What follows are calculated formation energy, volume per atom and density for 8 crystals of space group R3m. I did the calculations in MACE at the MACE-MPA-0 level. The mean atomic mass is not something I calculated. It follows directly from the formula.

```
crystal      mean atomic mass (u)  formation energy (eV/atom)  volume per atom (Å³)  density (g/cm³)
ZrAlCN                      36.06                      -0.770                 11.12              5.4
CoNiSi2P2                   39.29                      -0.291                 13.15              5.0
AlIn4P5                     64.11                      -0.290                 25.39              4.2
AlGa3Sb2As2                 78.69                      -0.235                 26.78              4.9
AlIn4As5                    86.09                      -0.272                 28.34              5.0
Ge2PbC                      91.12                       0.673                 21.12              7.2
HfTaCN                      96.36                      -1.191                 11.39             14.0
AlIn4Sb5                   109.51                      -0.117                 34.81              5.2
```

Where the volume per atom is larger, the formation energy is mostly higher as well. I'd point out AlIn4As5 and Ge2PbC as a counterexample. AlIn4As5 has a volume per atom of 28.34 Å³ and Ge2PbC one of 21.12 Å³, while their formation energies are -0.272 eV/atom and 0.673 eV/atom, so the formation energy of AlIn4As5 is lower. Of all the crystals here, Ge2PbC has the highest formation energy, 0.673 eV/atom, and HfTaCN the lowest formation energy, -1.191 eV/atom. Going down the group, the formation energy rises at every step: AlIn4P5 -0.290 eV/atom, AlIn4As5 -0.272 eV/atom, AlIn4Sb5 -0.117 eV/atom.

These results don't show which of the crystals can be made. Some of them exist only on paper.